For 15 crystals that contain cadmium, the transverse speed of sound and maximum zone-centre phonon frequency without LO shift were calculated in SevenNet 0.13.0 at the SevenNet-l3i5 level and are listed in the table.

```
crystal	transverse speed of sound (km/s)	max. phonon at Γ, no LO shift (cm⁻¹)
Mg2ZnCdO4 (Pm)	2.8	566
CdSi2SnO6 (C2/c)	2.8	969
Mg2ZnCd3O6 (P2/m)	2.6	534
ZnCdGeSnO6 (R3)	2.5	612
MgZn2CdO4 (Amm2)	2.4	551
Cd2SiSnP4 (I-4)	2.4	424
ZnCd3F8 (Cmmm)	2.2	443
Zn2CdSnO4 (P1)	2.0	473
Cd4Te2SeS (P4/mmm)	1.9	186
CaCdGeP2 (P6_3mc)	1.9	266
CdS (wurtzite)	1.8	273
ZnCd2F6 (P-3m1)	1.8	367
Cd2HgF6 (P-3m1)	1.8	345
CdPtCl6 (R-3)	1.6	323
Cd2HgSe2S (I-4m2)	1.6	232
```

Crystals that contain oxygen (6 of them) average 2.5 km/s in transverse speed of sound, compared with 1.9 km/s for the remaining entries. Sorting by transverse speed of sound roughly sorts by maximum zone-centre phonon frequency without LO shift too: a higher transverse speed of sound mostly goes with a higher maximum zone-centre phonon frequency without LO shift. Compare Cd4Te2SeS and CdPtCl6: the transverse speed of sound of Cd4Te2SeS is higher (1.9 km/s against 1.6 km/s), while its maximum zone-centre phonon frequency without LO shift of 186 cm⁻¹ is lower than the 323 cm⁻¹ of CdPtCl6.